The values below are calculated, not measured. They give the band gap, minimum optical phonon frequency, mean nearest-neighbour distance and maximum zone-centre phonon frequency without LO shift of 12 crystals that contain zinc, from PBEsol runs in VASP 6.6.1.

```
crystal,structure,band gap (eV),min. optical phonon at Γ (cm⁻¹),mean nearest-neighbour distance (Å),"max. phonon at Γ, no LO shift (cm⁻¹)"
ZnGa,WC type,0.0,41.5,2.7254,135
Zn3Pt,P-6m2,0.0,66.0,2.6457,222
ZnPtSi,half-Heusler,0.0,192.7,2.5072,242
ZnSnO2,Pmmn,0.4,-47.6,2.1394,500
Zn5Te2Se3,Imm2,0.8,50.7,2.4752,228
MgZn4O5,I-4m2,1.0,81.0,1.9725,604
ZnBe3SeS3,R3m,1.4,63.2,2.1475,614
MgZnCd2S4,R3m,1.5,33.7,2.4193,373
CaZn2SeS2,P3m1,1.6,28.1,2.3884,351
Mg5ZnS6,C2/m,1.8,81.7,2.5630,380
Zn2Al3InO8,R-3m,2.7,134.4,1.9478,691
Sr2ZnWO6,I4/m,3.0,-28.5,2.0682,829
```

- Split the table in two. The 4 crystals that contain oxygen have a mean band gap of 1.8 eV. The remaining ones average 0.9 eV.
- In most cases, a crystal with a higher maximum zone-centre phonon frequency without LO shift also has a larger band gap. This is a tendency, not a law.
- CaZn2SeS2 and ZnSnO2 are a counterexample. With 500 cm⁻¹ against 351 cm⁻¹, ZnSnO2 has the higher maximum zone-centre phonon frequency without LO shift. But its band gap is smaller: 0.4 eV, against 1.6 eV for CaZn2SeS2.

With PBEsol, calculated band gaps usually come out smaller than measured band gaps. A negative value in this table marks an imaginary phonon frequency. An imaginary frequency means that the structure is not stable in this form. The calculations say nothing about whether each crystal can be made. Some of them exist only on paper.